# A computational survey of work function and density of states near the Fermi level in films with (001) faces

We report the work function and density of states near the Fermi level of 10 films with (001) faces. All values were obtained from PBEsol calculations performed with CP2K 2026.2. The crystal structures entering these calculations had been optimized with PBE.

| crystal | crystal structure | film | work function (eV) | DOS within 0.2 eV of the Fermi level (states/eV per atom) |
|---|---|---|---|---|
| TiN(001) | rock salt | 6.4 Å | 3.11 | 0.4 |
| Fe(001) | bcc | 4.2 Å | 3.45 | 1.1 |
| VPt2(001) | – | 13 Å, Pt at the surface | 5.35 | 1.1 |
| Au(001) | fcc | 4.2 Å | 5.54 | 0.3 |
| Ru(001) | fcc | 15.2 Å | 5.09 | 1.3 |
| IrMo(001) | Pmma | 9.7 Å | 5.26 | 0.9 |
| Ta(001) | – | 10 Å, Ta at the surface | 3.89 | 0.9 |
| NbNi2Mo(001) | – | 11 Å, Nb at the surface | 4.20 | 1.2 |
| TiSi(001) | Pnma | 5.0 Å | 4.45 | 1.2 |
| Zr2TiC3(001) | Immm | 4.9 Å | 3.41 | 0.4 |

For the crystals listed, the density of states near the Fermi level shows no evident dependence on the work function. The highest density of states near the Fermi level in the table, 1.3 states/eV per atom, belongs to Ru(001), and the lowest, 0.3 states/eV per atom, to Au(001).